**Table of gap between filled and empty levels and defect formation energy for selenium vacancies**

I ran PBE+D3(BJ) calculations in GPAW 26.7.0 on 11 selenium vacancies to get their gap between filled and empty levels and defect formation energy. The table gives the results.

| crystal | crystal structure | defect | gap between filled and empty levels (eV) | defect formation energy (eV) |
|---|---|---|---|---|
| Sb4Se3SI4 | Pm | Se vacancy (site 2 of 3), cell of 23 atoms | 1.25 | 1.5 |
| WMo3Se8 | P-6m2 | Se vacancy (site 1 of 4), cell of 35 atoms | 0.72 | 3.2 |
| Sb2Se3 | Pnma | Se vacancy (1-fold site), cell of 39 atoms | 0.58 | 1.3 |
| GaSe | R3m | Se vacancy (site 1 of 2), cell of 27 atoms | 0.51 | 1.6 |
| W2SeS3 | P3m1 | Se vacancy, cell of 23 atoms | 0.44 | 2.8 |
| W4TeSe7 | Pm | Se vacancy (site 4 of 7), cell of 23 atoms | 0.43 | 3.4 |
| WSeS | Pm | Se vacancy (site 4 of 4), cell of 23 atoms | 0.34 | 3.0 |
| MoSeS | P-6m2 | Se vacancy, cell of 23 atoms | 0.32 | 2.9 |
| Ga2In2TeSe3 | P3m1 | Se vacancy (site 1 of 3), cell of 31 atoms | 0.22 | 2.3 |
| Mo2SeS3 | P3m1 | Se vacancy, cell of 23 atoms | 0.21 | 2.8 |
| GeSnSe3S | P3m1 | Se vacancy (site 3 of 3), cell of 23 atoms | 0.00 | 0.8 |

Of all entries, the Se vacancy in Sb4Se3SI4 comes out with the largest gap between filled and empty levels (1.25 eV), while the Se vacancy in GeSnSe3S has the smallest (0.00 eV). Knowing the defect formation energy of a crystal in this table tells me little about its gap between filled and empty levels. The defect energies are for neutral defects, with atoms exchanged with the pure elements.